The table holds 14 crystals of space group P-3m1. It lists their mean nearest-neighbour distance and density. UPET 0.3.1 was used to compute these with PET-OMat-S+D3(BJ). The column for mean atomic mass needs no calculation. It follows directly from the formula.

| crystal | mean nearest-neighbour distance (Å) | density (g/cm³) | mean atomic mass (u) |
|---|---|---|---|
| K3NaCr2O8 | 1.9251 | 2.772 | 26.59 |
| Sr3P2 | 3.0585 | 3.627 | 64.96 |
| Mg3H4Se5 | 1.8913 | 3.640 | 39.32 |
| ZrSnS4 | 2.5693 | 4.217 | 56.36 |
| Cs2Al2Sb2O7 | 2.0069 | 4.381 | 51.95 |
| Hf2TiS6 | 2.4993 | 5.373 | 66.36 |
| ZrSnO4 | 2.1188 | 5.476 | 45.66 |
| Bi2SeS2 | 2.7082 | 5.669 | 112.21 |
| LuScAl2O6 | 1.9227 | 5.678 | 36.99 |
| Sc2InN3 | 2.2541 | 5.831 | 41.13 |
| BaSrCd4As4 | 2.8343 | 6.181 | 97.43 |
| Gd2SO2 | 2.4136 | 7.443 | 75.71 |
| MoTeSe | 2.5945 | 7.615 | 100.84 |
| GaIn2N3 | 2.2456 | 8.090 | 56.90 |

The mean nearest-neighbour distance ranges from 1.8913 Å to 3.0585 Å. The low end is Mg3H4Se5. The high end is Sr3P2. Crystals with a higher mean atomic mass mostly have a larger mean nearest-neighbour distance as well. This is a tendency, not a strict rule. Compare MoTeSe with Sr3P2. The mean atomic mass is higher for MoTeSe, at 100.84 u against 64.96 u. The mean nearest-neighbour distance of MoTeSe, 2.5945 Å, is nevertheless smaller than that of Sr3P2, 3.0585 Å.